# Bulk modulus and transverse speed of sound for a set of crystals that contain iron

Calculations with MACE-MPA-0, carried out in MACE, yielded the bulk modulus and transverse speed of sound of the 12 crystals that contain iron shown in the table. No calculation is involved in the mean atomic mass, which is given by the formula of each crystal.

| crystal | structure | bulk modulus (GPa) | mean atomic mass (u) | transverse speed of sound (km/s) |
|---|---|---|---|---|
| FeNiSi2 | Pmn2_1 | 172 | 43 | 4.156 |
| MnFe2 | C2/m | 128 | 56 | 3.221 |
| MnFe2Co | R-3m | 136 | 56 | 2.380 |
| ZrAlFe4 | Pmma | 155 | 57 | 3.092 |
| HfFeH2 | Cmmm | 191 | 59 | 2.257 |
| FeCu | P4/mmm | 149 | 60 | 2.550 |
| Fe4CoNi4Pt | Pm | 183 | 71 | 2.810 |
| MnAlFeAu | F-43m | 148 | 84 | 2.078 |
| Fe3Ni4Ir2 | Fmm2 | 211 | 87 | 2.817 |
| MnFePd5Pt | Pmmm | 169 | 105 | 2.494 |
| FeNiPt2 | Pmmm | 214 | 126 | 2.402 |
| FeNiBi2 | Cmmm | 79 | 133 | 1.506 |

The bulk modulus ranges from 79 GPa for FeNiBi2 to 214 GPa for FeNiPt2. The bulk modulus and the transverse speed of sound vary largely independently of each other in the table. Although the bulk modulus is almost equal for FeNiSi2 (172 GPa) and MnFePd5Pt (169 GPa), the transverse speed of sound differs markedly, being 4.156 km/s and 2.494 km/s respectively.